### Crystals that contain cadmium: minimum optical phonon frequency, elastic constant C44 and formation energy

The table lists minimum optical phonon frequency, elastic constant C44 and formation energy for 17 crystals that contain cadmium, calculated with PET-OMAD-S in UPET.

```
crystal,structure,min. optical phonon at Γ (cm⁻¹),C44 (GPa),formation energy (eV/atom)
InCdSbS,R3m,39.38,16.2,-0.295
Cd4CCl4,I4/mmm,44.43,29.3,-0.315
CdSnTeSe,P4/mmm,-43.51,17.4,-0.327
Cd2HgTe2Se,I-4m2,21.08,18.4,-0.345
HgCdSe2,P3m1,23.66,11.5,-0.379
Al2CdTe4,P-42m,45.11,18.0,-0.390
Cd5Te4Se,R3m,21.07,11.9,-0.406
CdHgS2,R3m,29.86,13.7,-0.408
Cd4Hg2Se5S,P3m1,17.93,12.3,-0.446
CdSn2Se2S,P3m1,58.72,29.1,-0.460
InCd2AgSe4,I-42m,37.45,21.7,-0.464
MgCd2Te3,I-4m2,33.61,16.6,-0.526
Cd4HgS5,P3m1,14.67,13.7,-0.544
ZnBe2Cd3Se5S,P3m1,24.47,19.4,-0.585
Zn4CdS5,R3m,37.65,24.5,-0.771
Be3CdSe2S2,P3m1,48.97,31.6,-0.781
MgCd2S3,P3m1,37.49,14.5,-0.894
```

The table shows a tendency for elastic constant C44 to follow minimum optical phonon frequency. Crystals with a higher minimum optical phonon frequency mostly have a higher elastic constant C44. Compare InCdSbS and ZnBe2Cd3Se5S: minimum optical phonon frequency is 39.38 cm⁻¹ and 24.47 cm⁻¹, elastic constant C44 is 16.2 GPa and 19.4 GPa. So InCdSbS has the higher minimum optical phonon frequency but the lower elastic constant C44. Phonon table: any negative frequency listed is an imaginary one and shows that this form of the structure is not stable.